**Calculated mean nearest-neighbour distance, elastic constant C12 and elastic constant C11 of crystals with the antifluorite structure**

The following table summarises mean nearest-neighbour distance, elastic constant C12 and elastic constant C11 for 10 crystals with the antifluorite structure. The values were computed in Quantum ESPRESSO 7.5 at the PBEsol level.

```
crystal  mean nearest-neighbour distance (Å)  C12 (GPa)  C11 (GPa)
In2Sn                                  3.056       38.8         50
Cd2Pt                                  2.734       92.0        123
Be2Ge                                  2.307       76.4        142
Al2Ru                                  2.516      105.6        192
Cd2C                                   2.508       51.7        196
Al2Co                                  2.425       86.8        204
Ti2Co                                  2.478       99.7        232
Co2P                                   2.205      138.4        476
Rh2P                                   2.375      120.8        526
Ir2P                                   2.396      142.9        633
```

Of the crystals listed, In2Sn has the largest mean nearest-neighbour distance, at 3.056 Å, and Co2P the smallest, at 2.205 Å. Crystals with a larger mean nearest-neighbour distance tend to have a lower elastic constant C11, though not without exceptions. One departure from this is found for Ti2Co compared with Be2Ge. The mean nearest-neighbour distance is larger for Ti2Co (2.478 Å against 2.307 Å), but the elastic constant C11 is higher (232 GPa against 142 GPa). Likewise, the tendency is not followed by Ir2P and Co2P. A larger mean nearest-neighbour distance is found for Ir2P than for Co2P (2.396 Å and 2.205 Å, respectively), while the elastic constant C11 of Ir2P, at 633 GPa, is higher than that of Co2P, at 476 GPa.